Crystals that contain nitrogen and their volume per atom and density

This update covers 10 crystals that contain nitrogen, with the volume per atom and density of each calculated with MACE-MPA-0+D3(BJ) in MACE 0.3.16.

```json
[
  {"crystal": "Sc3InN4", "structure": "Pmm2", "volume per atom (Å³)": 13.4, "density (g/cm³)": 4.72},
  {"crystal": "Sc3Ga5N8", "structure": "I-4m2", "volume per atom (Å³)": 12.4, "density (g/cm³)": 4.97},
  {"crystal": "Zr3Si3N8", "structure": "Pm", "volume per atom (Å³)": 13.5, "density (g/cm³)": 4.12},
  {"crystal": "Ga4InN5", "structure": "R-3m", "volume per atom (Å³)": 10.1, "density (g/cm³)": 7.63},
  {"crystal": "Zr2N2O", "structure": "Cm", "volume per atom (Å³)": 12.3, "density (g/cm³)": 6.13},
  {"crystal": "YSc4InN6", "structure": "C2/m", "volume per atom (Å³)": 11.9, "density (g/cm³)": 5.43},
  {"crystal": "SrTiN2", "structure": "P4/nmm", "volume per atom (Å³)": 14.5, "density (g/cm³)": 4.68},
  {"crystal": "LiH2N", "structure": "I-4", "volume per atom (Å³)": 7.8, "density (g/cm³)": 1.22},
  {"crystal": "KH2N", "structure": "P4_2/ncm", "volume per atom (Å³)": 12.9, "density (g/cm³)": 1.78},
  {"crystal": "SrLi4N2", "structure": "I4_1/amd", "volume per atom (Å³)": 13.2, "density (g/cm³)": 2.58}
]
```

Put side by side, the volume per atom and density values show no clear pattern. Throughout, density means mean atomic mass over volume per atom. In units of u and Å³ this ratio is converted to g/cm³ with a factor of 1.6605. The density is highest for Ga4InN5 and lowest for LiH2N, with values of 7.63 g/cm³ and 1.22 g/cm³. Splitting the table, we find a mean density of 5.93 g/cm³ for the 3 crystals that contain indium and 3.64 g/cm³ for the others.